**Calculated band gap and volume per atom for crystals of space group P-3m1 that contain oxygen**

I ran PBE+D3(BJ) calculations in SIESTA 5.4.2 for 9 crystals of space group P-3m1 that contain oxygen. The table gives their band gap and volume per atom. The mean atomic mass was not calculated. It is read off from the formula of each crystal.

| crystal | band gap (eV) | volume per atom (Å³) | mean atomic mass (u) |
|---|---|---|---|
| ZnAl2SnO6 | 0.00 | 11.178 | 33.40 |
| Ba2SrSn3O9 | 0.30 | 14.410 | 57.49 |
| BaSr2Sn3O9 | 0.48 | 14.171 | 54.18 |
| AlInCu2O4 | 0.59 | 12.017 | 41.61 |
| La2SO2 | 3.09 | 19.642 | 68.38 |
| Lu2SO2 | 3.14 | 15.360 | 82.80 |
| Mg2ZnO3 | 3.15 | 9.568 | 27.00 |
| La2O3 | 3.86 | 16.367 | 65.16 |
| MgH2O2 | 4.54 | 7.828 | 11.66 |

- The largest volume per atom belongs to La2SO2, with 19.642 Å³. The smallest belongs to MgH2O2, with 7.828 Å³.
- Crystals with a larger volume per atom mostly have a higher mean atomic mass as well. It is a tendency, not a strict rule.
- Compare La2SO2 with Lu2SO2. La2SO2 has the larger volume per atom of the two, 19.642 Å³ against 15.360 Å³. Its mean atomic mass is still lower, 68.38 u against 82.80 u.